Table of band gaps, crystals of space group R-3

We calculated band gaps for 10 crystals of space group R-3. The runs used WC in Quantum ESPRESSO. Results are in the table. The input structures had already been relaxed using PBEsol. Mean atomic mass is included for reference. It is derived from the formula alone.

```
crystal	band gap (eV)	mean atomic mass (u)
Li8PbO6	2.51	24
Li2TaNbO6	2.86	38
Li2NbOsN6	0.00	38
Li2NbOsS6	0.00	49
Li8SnO6	3.99	18
Li3SbSe3	1.64	54
Li2NbOsO6	0.00	39
LiNbO3	3.97	30
Li8ZrO6	4.97	16
AlGaO3	4.02	29
```

For crystals that contain osmium (3 of them), the average band gap is 0.00 eV. For the others it is 3.42 eV. In most cases, a larger band gap goes with a lower mean atomic mass. The trend fails for Li3SbSe3 and Li2NbOsN6. Of the two, Li3SbSe3 has the larger band gap, at 1.64 eV against 0.00 eV. Yet its mean atomic mass of 54 u is higher than the 38 u of Li2NbOsN6.

These calculations do not show whether all of these crystals can be made. Some exist only on paper.